Calculated density of states near the Fermi level and maximum zone-centre phonon frequency without LO shift of crystals that contain carbon

The following values of the density of states near the Fermi level and maximum zone-centre phonon frequency without LO shift refer to 11 crystals that contain carbon and were obtained from PBE calculations performed with Quantum ESPRESSO.

```
crystal    structure  DOS within 0.2 eV of the Fermi level (states/eV per atom)  max. phonon at Γ, no LO shift (cm⁻¹)
TaSiC2         P-4m2                                                      0.526                                   710
Ta2CN          P-6m2                                                      0.523                                   671
Zr2CN          P-3m1                                                      0.336                                   667
Nb3CN2         P-6m2                                                      0.415                                   654
Hf2TaNbC4     P4/mmm                                                      0.279                                   648
Ti3CN2         P-3m1                                                      0.387                                   643
Zr2BC           R-3m                                                      0.431                                   602
Hf3CN2         P-3m1                                                      0.268                                   598
SrFeCO2       P4/mmm                                                      0.334                                   499
Ni2CN         P4/mmm                                                      0.792                                   235
SnC        rock salt                                                      0.446                                   233
```

The values of the maximum zone-centre phonon frequency without LO shift and of the density of states near the Fermi level appear largely unrelated in the present selection. Of all entries, the maximum zone-centre phonon frequency without LO shift is highest for TaSiC2 and lowest for SnC, the values being 710 cm⁻¹ and 233 cm⁻¹ respectively.